This table contains maximum zone-centre phonon frequency without LO shift, lattice parameter c and lattice parameter b of 7 crystals of space group P2/m that contain sulfur, computed at the LDA level with SIESTA.

```
crystal    max. phonon at Γ, no LO shift (cm⁻¹)  c (Å)   b (Å)
HfPtS4                                    356.5  5.780  3.5552
PtSnS4                                    343.1  6.235  3.6156
PtReS4                                    389.0  6.272  3.2689
ZrSnS4                                    331.5  6.359  3.6145
PtSnSe2S2                                 310.1  6.396  3.7302
HfSnSe2S2                                 308.7  6.438  3.6790
TiSnSe2S2                                 337.8  6.462  3.5518
```

Crystals with a higher maximum zone-centre phonon frequency without LO shift mostly have a smaller lattice parameter b. One exception is given by HfPtS4 and TiSnSe2S2, with values of maximum zone-centre phonon frequency without LO shift of 356.5 cm⁻¹ and 337.8 cm⁻¹ and values of lattice parameter b of 3.5552 Å and 3.5518 Å. Here the crystal with the higher maximum zone-centre phonon frequency without LO shift, HfPtS4, has the larger lattice parameter b.